The effective electron mass and band gap shown for these 9 crystals of four elements are calculated values, obtained with LDA in CP2K. All geometries had first been relaxed with PBE+D3(BJ), a different method from the one used here.

\begin{tabular}{lrrr}
\hline
crystal & structure & electron mass (mₑ) & band gap (eV) \\
\hline
AsPN2Cl4 & Cm & 3.006 & 2.647 \\
SbPN2Cl4 & Cm & 1.304 & 2.251 \\
MgZnSn2O4 & P4mm & 0.503 & 1.379 \\
MgZnSn2O4 & P4/nmm & 0.399 & 1.338 \\
K2Na2Br2O & I4/mmm & 0.337 & 0.959 \\
Rb2Na2Br2O & I4/mmm & 0.324 & 0.705 \\
Cs2Na2Br2O & I4/mmm & 0.351 & 0.604 \\
Na2Tl2Br2O & I4/mmm & 0.607 & 0.493 \\
Si3Ge3As2P4 & Cm & 0.291 & 0.383 \\
\hline
\end{tabular}

As a rule, though not without exceptions, the effective electron mass is larger where the band gap is larger. The rule does not hold for every pair. K2Na2Br2O has a larger band gap than Na2Tl2Br2O (0.959 eV against 0.493 eV), yet a smaller effective electron mass (0.337 mₑ against 0.607 mₑ). Down a group, the band gap declines at each step in this series: K2Na2Br2O 0.959 eV, Rb2Na2Br2O 0.705 eV, Cs2Na2Br2O 0.604 eV. No other crystal in the table reaches the band gap of AsPN2Cl4, 2.647 eV, and none falls below that of Si3Ge3As2P4, 0.383 eV.

These results say nothing about whether each crystal can be made. Some of them have so far existed only on paper.